**Table of shear modulus and longitudinal speed of sound for crystals of three elements**

This table contains calculated shear modulus and longitudinal speed of sound for 15 crystals of three elements. Method: revPBE. Code: GPAW 26.7.0.

| crystal | shear modulus (GPa) | longitudinal speed of sound (km/s) |
|---|---|---|
| GaAlN2 (P-4m2) | 105.0 | 8.49 |
| GaAlAs2 (P3m1) | 38.2 | 5.16 |
| GaBP2 (P3m1) | 73.2 | 7.42 |
| InAlSb2 (P-4m2) | 23.8 | 3.91 |
| GaAlP2 (P3m1) | 46.4 | 6.73 |
| LiZnAs (half-Heusler) | 38.2 | 4.78 |
| CsPbI3 (cubic perovskite) | 6.0 | 2.18 |
| VAlFe2 (Heusler) | 134.7 | 7.66 |
| YNiBi (half-Heusler) | 47.1 | 4.04 |
| YPtBi (half-Heusler) | 39.5 | 3.59 |
| Al2SbAs (P3m1) | 32.1 | 5.03 |
| Mg4GeSn (P4/mmm) | 30.4 | 5.08 |
| LiZnP (half-Heusler) | 48.4 | 5.98 |
| RbPbI3 (cubic perovskite) | 5.8 | 2.24 |
| Al2SbAs (P-4m2) | 33.3 | 5.09 |

The longitudinal speed of sound ranges from 2.18 km/s for CsPbI3 to 8.49 km/s for GaAlN2. A higher longitudinal speed of sound mostly goes with a higher shear modulus in these crystals. The trend does not hold for Mg4GeSn relative to YPtBi: longitudinal speed of sound 5.08 km/s against 3.59 km/s, shear modulus 30.4 GPa against 39.5 GPa. The crystal with the higher longitudinal speed of sound thus has the lower shear modulus. For the 4 members that contain gallium, the mean longitudinal speed of sound is 6.95 km/s. For all other members it is 4.51 km/s.